PBE calculations performed in VASP 6.6.1 provide the densities of the 14 crystals that contain arsenic collected here. The mean atomic mass listed in the table is obtained from the formula and does not depend on the calculations.

| crystal | density (g/cm³) | mean atomic mass (u) |
|---|---|---|
| In3SbAs2 (Pmmm) | 6.5 | 102.68 |
| CaMg2As6 (Fm-3m) | 4.2 | 59.80 |
| Si2As (P4/mmm) | 3.7 | 43.70 |
| As3Se2 (R-3c) | 5.3 | 76.54 |
| Ca3As2 (Cmmm) | 2.2 | 54.02 |
| AsP2 (cubic Laves) | 4.7 | 45.62 |
| As2F (cubic Laves) | 5.3 | 56.28 |
| Cd2As (P6/mmm) | 7.3 | 99.91 |
| HoNb2As3 (P4mm) | 6.6 | 95.92 |
| Al3InAs4 (I-42m) | 4.1 | 61.93 |
| Sn5As3 (Pmmm) | 6.8 | 102.29 |
| Ga4AsN3 (P3m1) | 5.7 | 49.48 |
| Ge2As (P-3m1) | 4.9 | 73.39 |
| Sb2As (cubic Laves) | 6.5 | 106.15 |

- No crystal in the table exceeds the density of Cd2As (7.3 g/cm³), and none falls below that of Ca3As2 (2.2 g/cm³).
- A higher density is, for most entries, accompanied by a higher mean atomic mass.
- Compared with Al3InAs4, Ga4AsN3 combines a higher density (5.7 g/cm³ versus 4.1 g/cm³) with a lower mean atomic mass (49.48 u versus 61.93 u), contrary to the tendency stated above.
- That Al3InAs4 is less dense than Ga4AsN3 while having heavier atoms is explained by the greater room its atoms occupy, with a volume per atom of 24.8 Å³ against 14.3 Å³. Density is mean atomic mass divided by volume per atom, so this is the whole explanation.
- Cd2As and Sb2As form another such case. With 7.3 g/cm³, Cd2As has a higher density than Sb2As with 6.5 g/cm³, but its mean atomic mass is lower, at 99.91 u against 106.15 u.
- The volume per atom is 27.0 Å³ for Sb2As and 22.6 Å³ for Cd2As. This difference is sufficient to make Sb2As the less dense crystal even though its atoms are heavier, as density is the ratio of mean atomic mass to volume per atom.